**Computed mean nearest-neighbour distance, formation energy and density of states near the Fermi level for crystals that contain hafnium**

I ran rev-vdW-DF2 calculations in CP2K for 11 crystals that contain hafnium, and the table below gives the mean nearest-neighbour distance, formation energy and density of states near the Fermi level that came out of them. The mean atomic mass in the table is not a result of the calculations but follows directly from the formula.

```
crystal,mean nearest-neighbour distance (Å),mean atomic mass (u),formation energy (eV/atom),DOS within 0.2 eV of the Fermi level (states/eV per atom)
ZrHfN2 (P4/mmm),2.278,74.4,-2.03,0.31
HfWCN (P3m1),2.188,97.1,-0.89,0.34
HfPtTe2S2 (Pm),2.557,115.5,-0.85,0.11
Zr3HfSi2Ge2 (Pm),2.660,81.7,-0.84,0.26
HfMoTe3S (P3m1),2.722,114.9,-0.70,0.29
HfTi3Si2Ge2 (Pm),2.556,65.4,-0.67,0.32
HfWTe2S2 (P-6m2),2.704,113.6,-0.64,0.54
HfPdTe4 (P2/m),2.805,132.6,-0.57,0.47
HfTiMo2Si4 (Pmm2),2.581,66.3,-0.31,0.53
HfTa3Si2Ge2 (Pm),2.561,115.3,-0.31,0.55
Hf2Si3Ge5 (I-4m2),2.486,80.4,0.33,0.44
```

The density of states near the Fermi level and the formation energy broadly go together here, so that a higher density of states near the Fermi level usually comes with a higher formation energy. An example that does not follow the pattern is HfWCN, whose density of states near the Fermi level of 0.34 states/eV per atom exceeds the 0.29 states/eV per atom of HfMoTe3S, while the formation energy of HfWCN (-0.89 eV/atom) is lower than that of HfMoTe3S (-0.70 eV/atom). HfTa3Si2Ge2 comes out with the highest density of states near the Fermi level in the table (0.55 states/eV per atom), and HfPtTe2S2 with the lowest density of states near the Fermi level (0.11 states/eV per atom).